# Project table of films with (10-10) faces with ionisation energy, surface energy and band gap

This table holds the ionisation energy, surface energy and band gap for 6 films with (10-10) faces. None of it is measured: the numbers were computed with PBEsol, using CP2K.

\begin{tabular}{lrrrrr}
\hline
crystal & crystal structure & film & ionisation energy (eV) & surface energy (J/m²) & band gap (eV) \\
\hline
CdPbSe2(10-10) & P6\_3mc & 11.0 Å & 5.32 & 0.18 & 1.2 \\
ZnTe(10-10) & wurtzite & 11.1 Å & 4.88 & 0.30 & 1.6 \\
Cs5RbCl6(10-10) & P-3m1 & 12.6 Å & 5.32 & 0.31 & 3.2 \\
ZnS(10-10) & wurtzite & 13.1 Å & 5.98 & 0.48 & 2.2 \\
BaCa2F6(10-10) & P-3m1 & 7.0 Å & 7.34 & 0.61 & 5.9 \\
VAlC2(10-10) & P6\_3mc & 5.7 Å & 5.24 & 1.70 & 0.4 \\
\hline
\end{tabular}

- No crystal in the table has an ionisation energy above that of BaCa2F6(10-10) (7.34 eV) or below that of ZnTe(10-10) (4.88 eV).
- If you sort by band gap, you will see the ionisation energy climb along with it for most of the crystals, though not for every one.
- For ZnTe(10-10) and CdPbSe2(10-10) the rule breaks down. The band gap is 1.6 eV for ZnTe(10-10) and 1.2 eV for CdPbSe2(10-10), while the ionisation energy is 4.88 eV for ZnTe(10-10) and 5.32 eV for CdPbSe2(10-10), so the ionisation energy of ZnTe(10-10) is lower.